This table brings together 9 crystals of two elements and reports their c-axis phonon-limited resistivity at 300 K, c-axis Drude plasma energy and basal-plane product of resistivity and mean free path, which we compute with PBEsol in the unnamed code.

```
crystal            c-axis phonon-limited resistivity at 300 K (μΩ cm)  c-axis Drude plasma energy (eV)  basal-plane product of resistivity and mean free path (×10⁻¹⁶ Ω m²)
LaTe (NiAs type)                                                   29                            3.708                                                               32.835
RuB2 (P6_3/mmc)                                                    15                            5.460                                                               31.138
LaAl4 (I4/mmm)                                                     17                            5.537                                                               14.296
Hf2C (R-3m)                                                        32                            3.713                                                               12.534
NbW2 (P-3m1)                                                        4                            7.732                                                                7.814
Cu2Pt (CdI2 type)                                                   3                            6.295                                                                7.214
ZnCu (NiAs type)                                                    3                            9.333                                                                6.867
TiW2 (I4/mmm)                                                      22                            4.666                                                                5.389
IrRu (R-3m)                                                         6                            9.584                                                                3.864
```

At the top of the range in c-axis Drude plasma energy stands IrRu with 9.584 eV. At the bottom stands LaTe with 3.708 eV. On the whole, the c-axis phonon-limited resistivity at 300 K falls as the c-axis Drude plasma energy rises: where the c-axis Drude plasma energy is higher, the c-axis phonon-limited resistivity at 300 K is mostly lower. IrRu and Cu2Pt run against this trend: IrRu has the higher c-axis Drude plasma energy (9.584 eV against 6.295 eV), yet its c-axis phonon-limited resistivity at 300 K is higher, 6 μΩ cm against 3 μΩ cm.